The table below lists the effective electron mass and mean nearest-neighbour distance of 7 crystals that contain sodium, as calculated with PBE in GPAW.

```
crystal                    electron mass (mₑ)  mean nearest-neighbour distance (Å)
NaPbI3 (cubic perovskite)                 0.2                               3.4392
RbNaGeAs2 (Ima2)                          0.2                               2.7816
Na3Li4AgSe4 (P-43m)                       0.2                               2.7715
Na3AuO (Pm-3m)                            0.2                               2.4995
Rb2NaYF6 (Fm-3m)                          0.5                               2.3881
Na6BiSbO8 (P2)                            0.4                               2.1599
Na2TaNbO6 (Fm-3m)                         0.4                               2.1496
```

The smallest mean nearest-neighbour distance is obtained for Na2TaNbO6, with 2.1496 Å, and the largest for NaPbI3, with 3.4392 Å. Crystals with a larger effective electron mass mostly have a smaller mean nearest-neighbour distance. This does not hold for Rb2NaYF6 and Na2TaNbO6. The effective electron mass of Rb2NaYF6 is larger (0.5 mₑ against 0.4 mₑ), but its mean nearest-neighbour distance is larger (2.3881 Å against 2.1496 Å).